### Values of density of states near the Fermi level and work function across films with (100) faces

For this entry we calculated the density of states near the Fermi level and work function of 12 films with (100) faces, using PBE as implemented in GPAW. The crystal structures were relaxed beforehand with PBEsol, not with the method used for these values.

\begin{tabular}{lrrrr}
\hline
crystal & crystal structure & film & DOS within 0.2 eV of the Fermi level (states/eV per atom) & work function (eV) \\
\hline
Ti2Al3Ga3(100) & – & 8 Å, Al at the surface & 0.734 & 4.4 \\
HfTiNi2Si4(100) & – & 8 Å, Hf at the surface & 0.373 & 4.0 \\
AlCu(100) & C2/m & 15.7 Å & 0.237 & 3.9 \\
TiNiGe2(100) & Pmn2\_1 & 5.8 Å & 0.781 & 4.4 \\
Ti2Si3Ge(100) & C2 & 6.3 Å & 0.631 & 4.2 \\
IrO2(100) & rutile & 17.9 Å & 0.653 & 6.1 \\
NiGe(100) & Pnma & 5.3 Å & 0.519 & 4.5 \\
VS2(100) & rutile & 14.2 Å & 0.799 & 5.7 \\
Ca3Hg2(100) & P4/mbm & 8.4 Å & 0.692 & 3.0 \\
MnCuAs(100) & P4/nmm & 5.3 Å & 0.657 & 4.4 \\
TiSi(100) & Cmmm & 5.4 Å & 0.875 & 3.9 \\
RhTe2(100) & Pnnm & 8.1 Å & 0.656 & 4.5 \\
\hline
\end{tabular}

The largest work function belongs to IrO2(100), with 6.1 eV, and the smallest work function to Ca3Hg2(100), with 3.0 eV. Plotting the work function against the density of states near the Fermi level for this set gives no clear pattern.